## Change in volume per atom and distance to the site's neighbours of point defects in crystals that contain tungsten

For 13 point defects in crystals that contain tungsten, we calculated the change in volume per atom and distance to the site's neighbours. The calculations used PBE and were carried out in GPAW.

| crystal | crystal structure | defect | change in volume (%) | mean distance to neighbours (Å) |
|---|---|---|---|---|
| WB2 | P6_3/mmc | 12.5% Al | 11.59 | 2.156 |
| WMo7N8 | P-6m2 | 14.3% Bi | 9.04 | 2.788 |
| GaW3N | Pm-3m | 25% S | 5.98 | 2.243 |
| TaNbWP3 | P3m1 | Pb-doped, cell of 24 atoms | 3.65 | 2.720 |
| WSiGe | I4mm | Hf-doped, cell of 27 atoms | 1.80 | 2.737 |
| WO3 | P4/nmm | 25% Nb | 1.73 | 1.940 |
| TaNbW2 | P2/m | 25% Zr | 1.12 | 2.841 |
| WMo2Si6 | C222 | 12.5% Ta | 0.67 | 2.654 |
| W2MoSi4Ge2 | C2 | Al-doped, cell of 27 atoms | 0.50 | 2.691 |
| Al5CuW2 | Cmmm | 25% Cr, +1.6% biaxial strain in the (110) plane | -0.46 | 2.816 |
| CrWB8 | C2/m | 4.17% C | -0.50 | 1.753 |
| TaWMo2 | Heusler | Mn-doped, cell of 32 atoms | -0.84 | 2.735 |
| Al5AuW2 | P4/mmm | Zn-doped, cell of 32 atoms | -1.22 | 2.748 |

In this table, the distance to the site's neighbours and the change in volume per atom show no clear relation.